### Computed minimum optical phonon frequency, formation energy and maximum zone-centre phonon frequency without LO shift for crystals of four elements

Calculations with PBE in VASP provided the minimum optical phonon frequency, formation energy and maximum zone-centre phonon frequency without LO shift of 20 crystals of four elements, which are listed in the table below.

```
crystal              min. optical phonon at Γ (cm⁻¹)  formation energy (eV/atom)  max. phonon at Γ, no LO shift (cm⁻¹)
MgSc2SiO6 (P-6m2)                                −36                       −2.93                                  1008
HfTiGe2O6 (Pmm2)                                −166                       −2.27                                   808
ZrHfTi2O8 (Cmm2)                                 −78                       −3.24                                   769
Al2InCuO4 (P-6m2)                                 57                       −2.11                                   762
NaSn2BiO6 (P4mm)                                 −77                       −1.46                                   723
Mg2ZrSiO6 (R3)                                   203                       −2.87                                   691
LaTiAsO6 (P312)                                  103                       −2.56                                   669
Al2GaAsN2 (Imm2)                                 117                       −0.66                                   642
MgSc4ZnO8 (F-43m)                                118                       −3.10                                   604
Y3BePS4 (P-43m)                                   85                       −1.58                                   586
MgZnPbN2 (P2/c)                                 −107                        0.09                                   498
SrLi4TeC (R3m)                                    55                       −0.21                                   490
LaSbSe2O (P4/nmm)                               −107                       −1.70                                   444
TiAlCoMo (Pmmm)                                  115                       −0.26                                   391
Sr6BiAsN2 (Fm-3m)                                −31                       −0.87                                   382
TiAl5CoW (P4/mmm)                                 71                       −0.18                                   375
WMoSi2Ge2 (P4mm)                                 131                       −0.20                                   363
Fe2Co2NiPt (P4/mmm)                              100                       −0.02                                   277
In3SbAsP (Imm2)                                   43                       −0.17                                   272
Y2Pt2SbAs (R3m)                                   54                       −1.17                                   197
```

- The table shows a tendency for the maximum zone-centre phonon frequency without LO shift to be lower in crystals whose formation energy is higher.
- The comparison of MgZnPbN2 with Y2Pt2SbAs departs from the trend: the formation energy is 0.09 eV/atom for MgZnPbN2 and −1.17 eV/atom for Y2Pt2SbAs, but the maximum zone-centre phonon frequency without LO shift is 498 cm⁻¹ and 197 cm⁻¹, so MgZnPbN2 has the higher value.
- The 9 crystals that contain oxygen have a mean maximum zone-centre phonon frequency without LO shift of 720 cm⁻¹, while the others average 407 cm⁻¹.
- Of all entries, MgSc2SiO6 shows the highest maximum zone-centre phonon frequency without LO shift and Y2Pt2SbAs the lowest, with values of 1008 cm⁻¹ and 197 cm⁻¹.

In the phonon table, negative frequencies denote imaginary modes. An imaginary mode shows that the structure is not stable in this form.